The table below lists the gap between filled and empty levels and defect formation energy of 6 point defects in crystals that contain gallium, all calculated with PBE in VASP 6.6.1.

| crystal | crystal structure | defect | gap between filled and empty levels (eV) | defect formation energy (eV) |
|---|---|---|---|---|
| AlGaIn2N4 | I-4 | Al-on-Ga antisite, cell of 32 atoms | 0.9 | -1.860 |
| Ga2In3As2P3 | Cm | P-on-As antisite (site 1 of 2), cell of 30 atoms | 0.2 | -0.082 |
| Ga7Te10 | R32 | Ga vacancy (site 1 of 3), cell of 33 atoms | 0.0 | 1.095 |
| GaAlAs2 | R3m | As-on-Ga antisite, cell of 28 atoms | 0.6 | 1.865 |
| GaInTe2 | – | Ga vacancy (site 2 of 2), sheet, cell of 35 atoms | 0.0 | 1.936 |
| GaAlN2 | P3m1 | Al interstitial, +2% biaxial strain in the (0001) plane, cell of 33 atoms | 0.0 | 6.916 |

Crystals with a larger gap between filled and empty levels tend to have a lower defect formation energy, though the trend is not strict. The trend breaks for the As-on-Ga antisite in GaAlAs2 relative to the P-on-As antisite in Ga2In3As2P3, where a larger gap between filled and empty levels (0.6 eV rather than 0.2 eV) comes with a defect formation energy that is higher, namely 1.865 eV rather than -0.082 eV. Taking only the 3 crystals that contain aluminium, the average gap between filled and empty levels is 0.5 eV, compared with 0.1 eV for those that do not.

These are neutral defects, and the energies assume that atoms are exchanged with the pure elements.